Below are the elastic constant C33, elastic constant C11, elastic constant C44 and band gap of 6 crystals with the wurtzite structure. All values were calculated with RPBE, using SIESTA.

| crystal | C33 (GPa) | C11 (GPa) | C44 (GPa) | band gap (eV) |
|---|---|---|---|---|
| ZnTe | 85.7 | 72.7 | 19.67 | 1.4 |
| GaN | 314.9 | 291.4 | 79.88 | 1.7 |
| GaP | 159.7 | 142.6 | 39.06 | 1.3 |
| MgTe | 53.0 | 49.9 | 10.76 | 2.5 |
| CdTe | 55.7 | 52.0 | 11.25 | 0.8 |
| AlSb | 104.0 | 90.7 | 24.77 | 1.0 |

For these crystals, the band gap gives no clear indication of the elastic constant C33. The band gap ranges from 0.8 eV for CdTe to 2.5 eV for MgTe.